Calculations with PBEsol, performed in the unnamed code, provide the electron affinity, minimum direct gap and ionisation energy of 11 films with (001) faces, which are shown in the table.

```
crystal	crystal structure	film	electron affinity (eV)	minimum direct gap (eV)	ionisation energy (eV)
HfO2(001)	rutile	6.4 Å	2.269	4.29	6.520
PbTe(001)	rock salt	12.9 Å	3.597	1.01	4.607
Si(001)	diamond	6.8 Å, H-capped	3.682	1.55	5.237
HfTiO4(001)	P2/c	7.6 Å	3.724	2.38	6.105
PbSe(001)	–	9 Å, Pb at the surface	3.768	0.68	4.448
GeN2(001)	Pa-3	11.7 Å	3.838	1.71	4.960
Hf2SeO3(001)	–	10 Å, Se at the surface	4.358	2.42	6.602
RuP4(001)	P-1	11.6 Å	4.796	0.29	4.999
TiO2(001)	I4_1/amd	11.9 Å	4.799	1.81	6.198
RuWO4(001)	P-42_1m	5.7 Å	4.891	0.51	5.295
GeO2(001)	P4_12_12	18.0 Å	5.983	2.09	8.069
```

The values of minimum direct gap span the interval between RuP4(001), at 0.29 eV, and HfO2(001), at 4.29 eV. The ionisation energy and the minimum direct gap tend to rise together: most crystals with a higher ionisation energy also have a larger minimum direct gap. The comparison of RuWO4(001) with GeN2(001) runs against this pattern. Although RuWO4(001) has a higher ionisation energy (5.295 eV versus 4.960 eV), its minimum direct gap of 0.51 eV is smaller than that of GeN2(001) (1.71 eV). A similar ionisation energy does not guarantee a similar minimum direct gap. For HfO2(001) the two values are 6.520 eV and 4.29 eV, and for Hf2SeO3(001) they are 6.602 eV and 2.42 eV.